## Comparison of sheets that contain chromium by calculated band gap and net spin moment per atom

Calculations with HSE06 in VASP were carried out for 10 sheets that contain chromium. The resulting band gap and net spin moment per atom are summarized in the table. The geometries used here had been obtained beforehand by relaxation with rev-vdW-DF2.

\begin{tabular}{lrrr}
\hline
crystal & form & band gap (eV) & net moment per atom (μB) \\
\hline
CrPt3Se8 & 2 layers & 0.000 & 0.22 \\
HfCrTe2S2 & 2 layers & 0.000 & 0.43 \\
NbCrSe4 & 2 layers & 0.000 & 0.48 \\
CrPS4 & 2 layers & 2.096 & 0.50 \\
CrGaS2Br2 & single layer & 1.627 & 0.50 \\
CrPSe4 & 2 layers & 1.001 & 0.50 \\
CrPCl & single layer & 1.813 & 0.67 \\
CrBr3 & single layer & 3.070 & 0.75 \\
CrSBr & 2 layers & 1.833 & 1.00 \\
CrClO & single layer & 3.384 & 1.00 \\
\hline
\end{tabular}

In most cases, the net spin moment per atom is larger where the band gap is larger. An exception to this tendency is provided by CrPS4 and CrPCl: CrPS4 has the larger band gap of the two (2.096 eV against 1.813 eV), yet its net spin moment per atom (0.50 μB) is smaller than that of CrPCl (0.67 μB). The crystals CrPCl and CrSBr have nearly the same band gap (1.813 eV and 1.833 eV) but clearly different net spin moments per atom (0.67 μB and 1.00 μB). The 3 crystals that contain selenium have a mean net spin moment per atom of 0.40 μB, compared with 0.69 μB for the remaining crystals.